Crystals that contain oxygen: band gaps

Here we look at 11 crystals that contain oxygen. The table shows their band gaps. We calculated these values with MS2, using VASP. Before these calculations, the structures were relaxed. The method used for that step was PBE. The column with the mean atomic mass needs no calculation. You can get it from the formula alone.

```
crystal             band gap (eV)  mean atomic mass (u)
Mg4MnO5 (R-3m)              1.763                    23
VO2 (I4_1/amd)              0.000                    28
NaLiNb2O6 (R3)              3.465                    31
VMoO5 (I4mm)                0.000                    32
SrSc2NbO6 (R32)             0.000                    37
Sr2ZrTiO6 (Pmm2)            2.853                    41
Zn2GeSnO6 (R3)              1.784                    42
Ti2GePbO6 (I4mm)            1.966                    47
Ba2ZnReO6 (Fm-3m)           0.000                    62
TiSnPb2O6 (P4/mmm)          2.319                    68
Ba2TaBiO6 (Amm2)            1.063                    76
```

Now split the table into two groups. 3 crystals contain titanium. Their mean band gap is 2.379 eV. The remaining crystals have a mean band gap of 1.009 eV. The mean atomic mass and the band gap do not follow each other in any clear way. Knowing one does not tell you the other in this table.